Ionisation energy and band gap of films that contain oxygen

Here we have 8 films that contain oxygen, and for each of them the ionisation energy and band gap as calculated with PBE0@PBE. The calculations were run in GPAW 26.7.0. The structures used here were not relaxed with the same method. They had been relaxed earlier with PBEsol.

| crystal | crystal structure | film | ionisation energy (eV) | band gap (eV) |
|---|---|---|---|---|
| HfO2(100) | P4_2/nmc | 5.3 Å | 6.18 | 4.93 |
| ZnO(001) | rock salt | 12.8 Å | 6.94 | 3.31 |
| LaYO3(11-20) | P3m1 | 3.8 Å | 5.94 | 5.03 |
| ZrO2(100) | P4_2/nmc | 9.0 Å | 6.65 | 5.62 |
| GeSnO4(010) | Cmmm | 6.6 Å | 9.45 | 3.60 |
| RbSO2F(001) | P2_1/m | 13.6 Å | 7.73 | 6.46 |
| SnO2(001) | rutile | 4.8 Å | 8.01 | 2.80 |
| Ba2PbO4(001) | I4/mmm | 19.9 Å | 5.47 | 3.14 |

No crystal in the table exceeds GeSnO4(010) in ionisation energy, which reaches 9.45 eV there, and none falls below Ba2PbO4(001), at 5.47 eV. If we set the ionisation energy against the band gap, no clear pattern emerges for these crystals.